For 21 films with (100) faces, I give the maximum atomic spin moment and work function below. These are calculated values, obtained with PBEsol as implemented in VASP.

```
crystal         crystal structure                    film  max. spin moment of an atom (μB)  work function (eV)
SrFe2O3(100)                 Cmmm                   7.7 Å                               3.3                 3.1
CsFe2SiAs(100)               I4mm                   7.3 Å                               2.2                 3.1
Sr2FeClO3(100)             P4/nmm                   7.7 Å                               3.7                 3.7
YMnAl(100)                 P4/nmm                   8.4 Å                               2.6                 3.7
CaFe2P2(100)               I4/mmm                   5.7 Å                               0.9                 4.1
CeRuPO(100)                P4/nmm                   4.0 Å                               0.3                 4.2
Nb2MnCrP2(100)             Pmn2_1                   5.3 Å                               2.7                 4.3
Mn3CuAs2(100)                   –  7 Å, Cu at the surface                               3.2                 4.4
AlCoCu3(100)                    –  7 Å, Al at the surface                               1.2                 4.4
MnCuAs(100)                P4/nmm                   5.3 Å                               3.4                 4.5
Mn2PtRuP2(100)             Pmn2_1                   5.4 Å                               3.5                 4.7
Mn2Au5(100)                  C2/m                  13.5 Å                               4.1                 4.8
Ni2CuAg2(100)                   –  8 Å, Cu at the surface                               0.2                 4.9
Fe2Ni5(100)                  C2/m                  15.0 Å                               2.7                 4.9
CoNi4(100)                   C2/m                   3.5 Å                               1.9                 5.0
FeCoB2(100)                 I-4m2                   7.3 Å                               1.9                 5.1
Co5Ru(100)                   C2/m                  18.3 Å                               1.7                 5.1
Ni5Pt(100)                   C2/m                  18.4 Å                               0.8                 5.2
MnCoF4(100)                     –  10 Å, F at the surface                               4.6                 5.3
CrSnO4(100)                  Cmmm                   6.5 Å                               2.0                 6.9
Li2CrF6(100)             P4_2/mnm                   6.9 Å                               2.0                 7.8
```

Sorting by work function does not bring the maximum atomic spin moment into any recognisable order. Averaged over the 7 crystals that contain manganese, the maximum atomic spin moment is 3.4 μB, against 1.8 μB for the rest.